The elastic constant C44, density and elastic constant C12 given here for 7 crystals with the bcc structure come from PW91 calculations in VASP.

| crystal | C44 (GPa) | density (g/cm³) | C12 (GPa) |
|---|---|---|---|
| Cs | 1.41 | 1.9 | 1.88 |
| K | 2.73 | 0.9 | 3.36 |
| Ba | 10.53 | 3.6 | 7.47 |
| V | 20.65 | 6.3 | 142.14 |
| Au | 53.33 | 18.1 | 142.31 |
| Ta | 69.22 | 16.4 | 162.49 |
| W | 137.18 | 18.8 | 200.52 |

Of these crystals, W has the highest density, at 18.8 g/cm³, and K the lowest density, at 0.9 g/cm³. A higher elastic constant C12 tends to go with a higher density. K and Cs run against the tendency. K has the higher elastic constant C12, 3.36 GPa against 1.88 GPa, yet the lower density, 0.9 g/cm³ against 1.9 g/cm³. For V the elastic constant C12 is 142.14 GPa and the density is 6.3 g/cm³. For Au they are 142.31 GPa and 18.1 g/cm³, so only the density differs clearly.